Calculated elastic constant C44, Poisson's ratio and Young's modulus for crystals of space group P3m1 that contain nitrogen

We start from a table of 8 crystals of space group P3m1 that contain nitrogen. The columns give the elastic constant C44, Poisson's ratio and Young's modulus, which were obtained from SevenNet-0 calculations run in SevenNet 0.13.0. Whether every crystal here can actually be made is not something these calculations show. Some of them are known only on paper.

\begin{tabular}{lrrr}
\hline
crystal & C44 (GPa) & Poisson's ratio & Young's modulus (GPa) \\
\hline
ZrHfMoN3 & 10.8 & 0.468 & 40.4 \\
AlBSbN & 32.2 & 0.313 & 89.4 \\
AlBPN & 33.2 & 0.349 & 112.7 \\
CrMoN2 & 33.9 & 0.401 & 184.1 \\
AlBAsN & 34.2 & 0.345 & 130.8 \\
TaWMoN3 & 66.3 & 0.374 & 273.8 \\
AlGaB2N4 & 101.2 & 0.308 & 297.6 \\
Hf2TiCN2 & 138.5 & 0.296 & 304.2 \\
\hline
\end{tabular}

As a rule, Young's modulus and elastic constant C44 move together in this table. A higher Young's modulus tends to come with a higher elastic constant C44, though not in every case. Compare CrMoN2 and AlBAsN. CrMoN2 has the higher Young's modulus, 184.1 GPa against 130.8 GPa. But its elastic constant C44, 33.9 GPa, is lower than the 34.2 GPa of AlBAsN.